**Calculated formation energy, volume per atom and band gap for a set of crystals that contain cadmium**

The table below collects the formation energy, volume per atom and band gap of 12 crystals that contain cadmium, all of which were calculated at the PBE+D3 level with VASP 6.6.1.

\begin{tabular}{lrrr}
\hline
crystal & formation energy (eV/atom) & volume per atom (Å³) & band gap (eV) \\
\hline
Cd3Cl4F2 (I4/mmm) & -1.350 & 27.9 & 2.48 \\
Cd3Br2Cl2F2 (Fmmm) & -1.306 & 29.1 & 2.21 \\
Cd3Br4F2 (I4/mmm) & -1.258 & 30.6 & 1.82 \\
Sr2CdP2 (Ibam) & -0.881 & 26.9 & 1.01 \\
Be3Cd3Se5S (P3m1) & -0.615 & 22.0 & 0.96 \\
Be3CdSeS3 (R3m) & -0.814 & 17.3 & 0.86 \\
CdSnP2 (I-42d) & -0.153 & 25.5 & 0.39 \\
CdCu (P4mm) & 0.075 & 15.8 & 0.00 \\
CdSnAsP (I2\_12\_12\_1) & -0.147 & 26.9 & 0.00 \\
CdSnAs2 (I-42d) & -0.150 & 28.4 & 0.00 \\
Cd3Hg3Se5S (P3m1) & -0.388 & 28.4 & 0.00 \\
Sr3Cd (Fm-3m) & -0.026 & 40.3 & 0.00 \\
\hline
\end{tabular}

On the whole, the band gap and the formation energy move in opposite directions: where the band gap is larger, the formation energy is usually lower. A counterexample is provided by Be3Cd3Se5S, whose band gap is larger than that of Be3CdSeS3 (0.96 eV against 0.86 eV) while its formation energy is higher (−0.615 eV/atom against −0.814 eV/atom). Those 3 crystals in the table that contain fluorine show a mean formation energy of −1.305 eV/atom, the rest one of −0.344 eV/atom. Whether all of these crystals can be made is not something calculations of this kind can settle, and some of them exist only on paper.